### Table of band gap and ionisation energy for single layers

Calculated band gap and ionisation energy for 6 single layers. Method vdW-DF2, program SIESTA. Relaxation was done separately, with PBEsol.

| crystal | band gap (eV) | ionisation energy (eV) |
|---|---|---|
| ZrHf3S12 | 1.18 | 6.2 |
| As2O3 | 4.34 | 6.3 |
| As2S3 | 1.96 | 5.8 |
| As2Se3 | 1.44 | 5.5 |
| HfS3 | 1.19 | 6.2 |
| Zr3HfS12 | 1.19 | 6.3 |

The table gives no clear link between ionisation energy and band gap.